## Calculated net spin moment per atom and mean nearest-neighbour distance for films with (010) faces

The table below lists the net spin moment per atom and mean nearest-neighbour distance of 8 films with (010) faces, all of which I calculated with PBEsol in GPAW 26.7.0.

```
crystal        crystal structure                   film  net moment per atom (μB)  mean nearest-neighbour distance (Å)
CrCdTe2(010)                 R3m                  4.5 Å                      1.00                               2.6752
InCoAuBi(010)             Pmn2_1                 14.2 Å                      0.08                               2.6441
MnMo(010)                   Cmmm                  4.2 Å                      0.50                               2.4565
Fe3Ni(010)                  Cmmm                  5.8 Å                      2.17                               2.4130
FeCo(010)                   Cmmm                 16.0 Å                      2.19                               2.4052
Fe3Te4S2(010)                  –  9 Å, S at the surface                      0.05                               2.3544
Mn2AsP(010)               Pmc2_1                  5.9 Å                      0.96                               2.2431
MgCoF4(010)                 Cmmm                 13.2 Å                      0.50                               1.9776
```

Of the crystals listed, CrCdTe2(010) has the largest mean nearest-neighbour distance, 2.6752 Å, and MgCoF4(010) the smallest, 1.9776 Å. The net spin moment per atom does not follow the mean nearest-neighbour distance in any clear way here.